We calculated the defect formation energy and maximum gap near the Fermi level for 10 point defects in crystals that contain oxygen, using PBE in CP2K, and collected the results in the table that follows.

```
crystal	crystal structure	defect	defect formation energy (eV)	max. gap near the Fermi level (eV)
ZrHfSi2O8	I-4	Hf-on-Si antisite (site 2 of 2), cell of 24 atoms	-1.784	4.4
Zr2HfSiO8	Cmm2	Hf-on-Zr antisite (site 1 of 2), cell of 24 atoms	-0.656	2.5
TiO2	C2/m	O vacancy (site 4 of 4), cell of 35 atoms	0.503	2.3
Ba2ZrSnO6	I4/m	Ba interstitial, cell of 31 atoms	11.442	2.0
AlGaIn2O6	P-6m2	Al-on-In antisite, cell of 30 atoms	-3.146	1.5
Sc2GaInO6	P-3m1	O vacancy (next to 3 Ga and 1 Sc), cell of 29 atoms	3.480	1.4
MgZn3O4	P3m1	Li interstitial, cell of 33 atoms	0.242	1.0
Ta2Cd2O7	Fd-3m	O vacancy (4-fold site), cell of 43 atoms	3.567	0.9
AlInCu2O4	R-3m	Cu vacancy, cell of 31 atoms	0.902	0.9
GeSnO4	P2_1/c	Li interstitial, cell of 37 atoms	-1.244	0.7
```

As far as this table goes, the defect formation energy and the maximum gap near the Fermi level have no clear connection. Of the crystals here, 3 contain zirconium. Their mean maximum gap near the Fermi level is 3.0 eV, against 1.2 eV for the others. Of all the crystals here, the maximum gap near the Fermi level is largest for the Hf-on-Si antisite in ZrHfSi2O8 (4.4 eV) and smallest for the Li interstitial in GeSnO4 (0.7 eV). Here the defects carry no charge, and their energies assume atoms are exchanged with the pure elements.